The table lists density and band gap for 7 crystals that contain oxygen. All values were calculated with revPBE+D3(BJ) in GPAW 26.7.0. Measured band gaps are usually larger than those from revPBE+D3(BJ).

```
crystal            density (g/cm³)  band gap (eV)
MgO (rock salt)                3.6           4.96
MgZnO2 (P4/mmm)                5.3           1.69
GeO2 (I4_1/amd)                5.4           2.19
ZnO (zinc blende)              5.6           0.71
GeO2 (rutile)                  6.0           1.35
GeO2 (fluorite)                6.3           0.00
ZnO (rock salt)                6.9           0.92
```

The density ranges from 3.6 g/cm³ for MgO to 6.9 g/cm³ for ZnO (rock salt). Crystals with a larger band gap mostly have a lower density. The tendency does not hold for GeO2 (I4_1/amd) and MgZnO2. Here GeO2 (I4_1/amd) has the larger band gap, 2.19 eV against 1.69 eV, but a higher density, 5.4 g/cm³ against 5.3 g/cm³.